# Table of minimum direct gaps for crystals that contain bromine

Below are the minimum direct gaps of 9 crystals that contain bromine. The values come from HSE06@PBE calculations done in GPAW, not from measurement. The relaxation of the structures was carried out with r2SCAN, before the calculations reported here. The mean atomic mass is not a result of the calculations. It follows directly from the formula.

\begin{tabular}{lrrr}
\hline
crystal & structure & mean atomic mass (u) & minimum direct gap (eV) \\
\hline
SrBr2 & rutile & 82 & 5.6 \\
CsPbIBr2 & P4/mmm & 125 & 2.0 \\
BiBr3 & P6\_3/m & 112 & 3.9 \\
Na4Br3Cl & Pm-3m & 46 & 5.6 \\
Cs2AgSbBr6 & Fm-3m & 97 & 2.7 \\
KBr & CsCl type & 60 & 5.4 \\
InCdBr3 & Pnma & 93 & 3.0 \\
RbBr & CsCl type & 83 & 5.3 \\
Cs2ZrBr6 & Fm-3m & 93 & 4.3 \\
\hline
\end{tabular}

Splitting the table helps here: 3 crystals contain caesium, with a mean minimum direct gap of 3.0 eV, while the other crystals average 4.8 eV. As a rule, the minimum direct gap tends to be smaller where the mean atomic mass is higher. Against the tendency, the minimum direct gap of SrBr2 is larger than that of KBr (5.6 eV against 5.4 eV), even though SrBr2 has the higher mean atomic mass (82 u against 60 u).